## Mean nearest-neighbour distance and density of crystals that contain ruthenium: calculated values

Listed below are 15 crystals that contain ruthenium together with their mean nearest-neighbour distance and density. These quantities were computed with r2SCAN, and the calculations were run in the unnamed plane-wave code. Unlike the other quantities, the mean atomic mass is determined by the formula alone and was not calculated.

<table>
<tr><th>crystal</th><th>mean nearest-neighbour distance (Å)</th><th>density (g/cm³)</th><th>mean atomic mass (u)</th></tr>
<tr><td>RuW3 (Cu3Au type)</td><td>2.795</td><td>17.5</td><td>163</td></tr>
<tr><td>ScTaRu2 (Heusler)</td><td>2.741</td><td>11.2</td><td>107</td></tr>
<tr><td>NbRuSb (half-Heusler)</td><td>2.668</td><td>9.0</td><td>105</td></tr>
<tr><td>PtRu3 (Imm2)</td><td>2.651</td><td>14.9</td><td>125</td></tr>
<tr><td>TaCuRu2 (Heusler)</td><td>2.640</td><td>13.1</td><td>112</td></tr>
<tr><td>Ti2AlRu (P3m1)</td><td>2.635</td><td>5.9</td><td>56</td></tr>
<tr><td>BaRu2As2 (I4/mmm)</td><td>2.631</td><td>7.6</td><td>98</td></tr>
<tr><td>Al2Ru (Fddd)</td><td>2.570</td><td>6.2</td><td>52</td></tr>
<tr><td>Ga2Ru (Fddd)</td><td>2.557</td><td>9.5</td><td>80</td></tr>
<tr><td>LaRuC (P4/nmm)</td><td>2.416</td><td>7.1</td><td>84</td></tr>
<tr><td>BaSrRuO4 (I4mm)</td><td>2.167</td><td>6.4</td><td>56</td></tr>
<tr><td>CaRuO3 (Pnma)</td><td>2.051</td><td>5.5</td><td>38</td></tr>
<tr><td>HfNbRu2N4 (P3m1)</td><td>2.030</td><td>8.8</td><td>66</td></tr>
<tr><td>VRuN (I-4m2)</td><td>1.990</td><td>8.5</td><td>55</td></tr>
<tr><td>RuOsB4 (Pmm2)</td><td>1.934</td><td>10.2</td><td>56</td></tr>
</table>

Of all the entries, RuW3 shows the largest mean nearest-neighbour distance (2.795 Å), while RuOsB4 shows the smallest mean nearest-neighbour distance (1.934 Å). Crystals with a higher mean atomic mass generally have a larger mean nearest-neighbour distance as well, although the relation is not strict.

One deviation concerns HfNbRu2N4 and Al2Ru. The mean atomic mass is higher for HfNbRu2N4, at 66 u against 52 u, but the mean nearest-neighbour distance of HfNbRu2N4, 2.030 Å, is smaller than that of Al2Ru, 2.570 Å. Ti2AlRu and VRuN have nearly the same mean atomic mass, 56 u and 55 u, yet their mean nearest-neighbour distances differ clearly, at 2.635 Å and 1.990 Å.